**Comparing band gaps across crystals that contain oxygen**

This table lists the band gaps of 12 crystals that contain oxygen. The values were calculated with SCAN in VASP 6.6.1. These calculations start from structures that had already been relaxed with PBE. The mean atomic mass column was not calculated. It comes from the formula of each crystal.

```
crystal    structure  band gap (eV)  mean atomic mass (u)
SiGeSn2O8       Cmmm          1.630                    39
BaTiO3           R3m          2.956                    47
HfTiPb2O6       Pmm2          2.718                    74
ScIn3O6           R3          2.503                    49
TiCrPb2O6     P4/mmm          0.000                    61
Zr2HfNbO8       Pmm2          0.000                    48
CrPtO2          C2/m          0.000                    70
LaCuSO         P-6m2          0.259                    63
LaYTi2O6          Pm          0.000                    42
BaSrHf2O6      I-42m          4.306                    68
NbWO4         P2_1/c          0.000                    57
CdFe2O4       spinel          0.570                    41
```

Of the crystals in the table, 3 contain hafnium. Their mean band gap is 2.341 eV. The mean band gap of all others is 0.880 eV. There is no obvious pattern linking the mean atomic mass to the band gap in these data.